# Crystals that contain nitrogen: minimum direct gap, effective electron mass and effective hole mass

Calculations with PBE+D3(BJ) in GPAW gave the minimum direct gap, effective electron mass and effective hole mass of 9 crystals that contain nitrogen, which are listed in the table. The structures used here had first been relaxed with PBEsol. The mean atomic mass was worked out from the formula and was not part of the computed results.

```
crystal      structure  mean atomic mass (u)  minimum direct gap (eV)  electron mass (mₑ)  hole mass (mₑ)
InAlN2            P3m1                 42.45                    0.999                 0.2            0.42
Cd2SiGeN4         P2_1                 47.70                    1.769                 0.2            1.13
AlGaInN3            Cc                 42.26                    1.773                 0.2            0.47
SiGe5N8          F-43m                 35.95                    2.024                 0.4            0.70
GaN           wurtzite                 41.87                    2.051                 0.2            0.41
SiGe5N8           R-3m                 35.95                    2.239                 0.4            0.76
Mg2SiGeN4         P2_1                 25.67                    3.636                 0.3            1.56
Si2N2O          Cmc2_1                 20.04                    5.181                 0.6            2.12
BN         zinc blende                 12.41                    8.867                 0.4            0.52
```

The minimum direct gap ranged from 0.999 eV for InAlN2 to 8.867 eV for BN. Where the minimum direct gap was larger, the mean atomic mass was mostly lower. Cd2SiGeN4 and InAlN2 did not fit this. The minimum direct gap of Cd2SiGeN4 was larger (1.769 eV against 0.999 eV), but its mean atomic mass, 47.70 u, was higher than the 42.45 u of InAlN2.